### Table of surface energy and mean nearest-neighbour distance for films that contain vanadium

Here is what I got for 9 films that contain vanadium. The table lists their surface energy and mean nearest-neighbour distance, all calculated with PBE in VASP 6.6.1.

<table>
<tr><th>crystal</th><th>crystal structure</th><th>film</th><th>surface energy (J/m²)</th><th>mean nearest-neighbour distance (Å)</th></tr>
<tr><td>HfVGe(001)</td><td>I4/mmm</td><td>21.6 Å</td><td>1.883</td><td>2.6517</td></tr>
<tr><td>VMo4(010)</td><td>Fmmm</td><td>8.9 Å</td><td>2.795</td><td>2.6318</td></tr>
<tr><td>ZrVSi(001)</td><td>P4/nmm</td><td>14.5 Å</td><td>2.002</td><td>2.5990</td></tr>
<tr><td>VCoSi(100)</td><td>Pnma</td><td>6.0 Å</td><td>3.065</td><td>2.3152</td></tr>
<tr><td>HfVO4(010)</td><td>Cmmm</td><td>6.7 Å</td><td>0.436</td><td>1.9185</td></tr>
<tr><td>NbVN2(11-20)</td><td>P3m1</td><td>6.2 Å</td><td>1.352</td><td>1.8976</td></tr>
<tr><td>VAlC2(11-20)</td><td>P3m1</td><td>6.8 Å</td><td>1.879</td><td>1.8861</td></tr>
<tr><td>VAlO4(100)</td><td>I-4m2</td><td>7.4 Å</td><td>0.091</td><td>1.7551</td></tr>
<tr><td>NbVO5(100)</td><td>Pmn2_1</td><td>5.6 Å</td><td>0.393</td><td>1.7376</td></tr>
</table>

In general, the surface energy and the mean nearest-neighbour distance go up together here. Where the surface energy is higher, the mean nearest-neighbour distance tends to be larger too. One case that doesn't fit is VCoSi(100) compared with HfVGe(001). The surface energy of VCoSi(100) is 3.065 J/m² and that of HfVGe(001) is 1.883 J/m², but the mean nearest-neighbour distance of VCoSi(100) (2.3152 Å) is smaller than the 2.6517 Å of HfVGe(001).